Maximum zone-centre phonon frequency without LO shift, lattice parameter a, minimum optical phonon frequency and band gap for crystals of space group P3_121

The maximum zone-centre phonon frequency without LO shift, lattice parameter a, minimum optical phonon frequency and band gap of 14 crystals of space group P3_121 in this table come from PBEsol calculations in VASP 6.6.1.

```
crystal  max. phonon at Γ, no LO shift (cm⁻¹)  a (Å)  min. optical phonon at Γ (cm⁻¹)  band gap (eV)
HgS                                     223.7   3.87                           −178.7           0.00
BeH2                                   2039.4   4.09                            242.8           5.02
Te                                      125.5   4.31                             80.2           0.00
B2O3                                   1452.0   4.35                            112.1           6.34
AlNO4                                  1046.2   4.41                             87.7           5.51
S                                       473.5   4.44                            109.6           1.96
BPO4                                   1260.0   4.49                             87.5           7.06
Al2O3                                   960.0   5.07                            105.5           3.56
Ga2O3                                   798.6   5.18                             76.8           1.68
CdF2                                    399.4   5.28                             50.6           2.06
B2S3                                    964.5   5.42                             60.2           1.97
SiS2                                    534.3   5.68                             58.3           2.25
SiSe2                                   428.4   5.98                             32.4           1.42
ZrO2                                    921.6   6.20                             24.9           4.70
```

Crystals with a higher maximum zone-centre phonon frequency without LO shift mostly have a larger band gap as well. The trend fails for Ga2O3 against CdF2. Maximum zone-centre phonon frequency without LO shift: 798.6 cm⁻¹ and 399.4 cm⁻¹. Band gap: 1.68 eV and 2.06 eV. So Ga2O3 has the higher maximum zone-centre phonon frequency without LO shift, yet its band gap is smaller. Replacing one element by the next in its group lowers the maximum zone-centre phonon frequency without LO shift at each step: B2O3 1452.0 cm⁻¹, Al2O3 960.0 cm⁻¹, Ga2O3 798.6 cm⁻¹. The highest maximum zone-centre phonon frequency without LO shift belongs to BeH2 (2039.4 cm⁻¹), the lowest to Te (125.5 cm⁻¹).

A negative frequency in the table marks an imaginary mode. Such a mode means the structure is unstable as given.